Below are formation energy and density of 16 crystals that contain tantalum, calculated with PET-OMat-S using UPET 0.3.1. Mean atomic mass comes straight from the formula, not from the calculations.

| crystal | structure | formation energy (eV/atom) | density (g/cm³) | mean atomic mass (u) |
|---|---|---|---|---|
| Ta8Ni3Pt | I4_122 | −0.286 | 15.550 | 151.56 |
| TaIrGe | half-Heusler | −0.580 | 13.544 | 148.60 |
| Hf2TaC3 | I4/mmm | −0.912 | 13.196 | 95.66 |
| Ta2GaC | R3m | −0.539 | 12.767 | 110.91 |
| Ta3AlC2 | P6_3/mmc | −0.600 | 12.232 | 98.98 |
| TaNbRu2 | P4mm | −0.254 | 12.225 | 119.00 |
| Ta2NbCN2 | Ima2 | −0.891 | 11.626 | 82.47 |
| TaMoC2 | P-3m1 | −0.125 | 11.232 | 75.23 |
| TaNbNi6 | P4/mmm | −0.173 | 10.436 | 78.25 |
| Ta3Nb3P2N4 | P1 | −0.773 | 10.124 | 78.30 |
| Ta2NbSiC2 | I4mm | −0.322 | 9.899 | 84.49 |
| HfTaSi3Ge | Cm | −0.372 | 8.857 | 86.05 |
| Ta2NbP3 | P-6 | −0.353 | 8.400 | 91.29 |
| TaWSe8 | P422 | −0.344 | 7.279 | 99.66 |
| TaNb2V3C6 | P-6 | −0.035 | 7.222 | 49.30 |
| YTaBe2Si2 | P-3m1 | −0.516 | 6.403 | 57.34 |

- Crystals with a higher density mostly have a higher mean atomic mass too.
- Ta2NbCN2 and TaWSe8 go against this: Ta2NbCN2 has the higher density (11.626 g/cm³ vs 7.279 g/cm³), yet its mean atomic mass is lower (82.47 u vs 99.66 u).
- The reason TaWSe8 comes out less dense than Ta2NbCN2, despite heavier atoms, is its volume per atom of 22.73 Å³ against 11.78 Å³. Since density is mass per atom divided by volume per atom, the extra room outweighs the extra mass.
- The density of TaWSe8 and TaNb2V3C6 is nearly the same, 7.279 g/cm³ vs 7.222 g/cm³, while the mean atomic mass is 99.66 u vs 49.30 u.